### Calculated volume per atom and density for crystals of the CsCl type

The following 7 crystals of the CsCl type were calculated with PBEsol. The program was VASP. The table shows their volume per atom and density. The column for mean atomic mass is taken from the formula alone, not from the calculations.

| crystal | volume per atom (Å³) | density (g/cm³) | mean atomic mass (u) |
|---|---|---|---|
| AlN | 8.71 | 3.9 | 20 |
| ZnO | 9.28 | 7.3 | 41 |
| WS | 13.23 | 13.5 | 108 |
| TiRu | 14.12 | 8.8 | 74 |
| CaBe | 21.10 | 1.9 | 25 |
| PbS | 22.95 | 8.7 | 120 |
| BiAs | 23.94 | 9.8 | 142 |

The volume per atom spans a range from 8.71 Å³ for AlN to 23.94 Å³ for BiAs. The mean atomic mass and the volume per atom tend to rise together. Where the mean atomic mass is higher, the volume per atom is mostly larger too. WS is an exception. Its mean atomic mass is higher than that of CaBe (108 u against 25 u). Yet its volume per atom, 13.23 Å³, is smaller than that of CaBe, 21.10 Å³.